Below are the work function and surface energy of 13 films that contain tantalum. None of these numbers comes from experiment. They were all calculated in Quantum ESPRESSO at the LDA level.

| crystal | crystal structure | film | work function (eV) | surface energy (J/m²) |
|---|---|---|---|---|
| TaWN2(11-20) | P3m1 | 7.5 Å | 4.18 | 1.709 |
| TaNbC2(11-20) | R-3m | 9.4 Å | 4.21 | 3.685 |
| Ta2VCN2(010) | Amm2 | 4.5 Å | 4.38 | 3.869 |
| TiTaAl4(100) | P2/m | 6.0 Å | 4.40 | 2.022 |
| TaC(110) | zinc blende | 11.8 Å | 4.40 | 2.630 |
| TaNbN2(11-20) | P-6m2 | 5.8 Å | 4.43 | 3.469 |
| Ta2Ni(101) | I4/mcm | 5.6 Å | 4.46 | 3.148 |
| Ta2NbC3(10-10) | P-3m1 | 10.8 Å | 4.46 | 3.932 |
| TiTaNbMo3(010) | Cmm2 | 4.5 Å | 4.78 | 2.759 |
| TaSi(0001) | P6_3/mmc | 19.7 Å | 4.84 | 1.579 |
| TiTaWMo(010) | Cmm2 | 6.8 Å | 5.01 | 2.891 |
| TaV2W3(010) | Cmmm | 6.7 Å | 5.08 | 3.298 |
| Li2TaSbN4(010) | C2/m | 7.7 Å | 5.21 | 2.171 |

- In this set, Ta2NbC3(10-10) has the highest surface energy: 3.932 J/m². TaSi(0001) lies at the other end, with 1.579 J/m².
- In this table, knowing the surface energy of a crystal tells you little about its work function. The two are not clearly linked.
- Compare two groups. Group one: the 4 crystals that contain carbon, with a mean surface energy of 3.529 J/m². Group two: the rest, with 2.561 J/m².